### Crystals of two elements: Fermi velocity and density of states near the Fermi level

This table collects calculated Fermi velocity and density of states near the Fermi level for 6 crystals of two elements. The calculations were carried out in VASP 6.6.1 with rev-vdW-DF2. The crystal structures had already been relaxed with PBE before these calculations were done.

```
crystal  structure  mean Fermi velocity (×10⁵ m/s)  DOS within 0.2 eV of the Fermi level (states/eV per atom)
Al2Ga         Immm                          13.090                                                        0.4
Al3Ga         C2/m                          12.343                                                        0.4
W3Mo          P2/m                           7.251                                                        0.5
MnBi     NiAs type                           5.199                                                        0.5
LaS      rock salt                           6.692                                                        0.6
ScAg     CsCl type                           4.211                                                        0.9
```

Crystals whose Fermi velocity is higher mostly turn out to have a lower density of states near the Fermi level. One exception concerns LaS and MnBi. The Fermi velocity is higher for LaS (6.692 ×10⁵ m/s) than for MnBi (5.199 ×10⁵ m/s), while the density of states near the Fermi level of LaS, at 0.6 states/eV per atom, is higher than that of MnBi, at 0.5 states/eV per atom.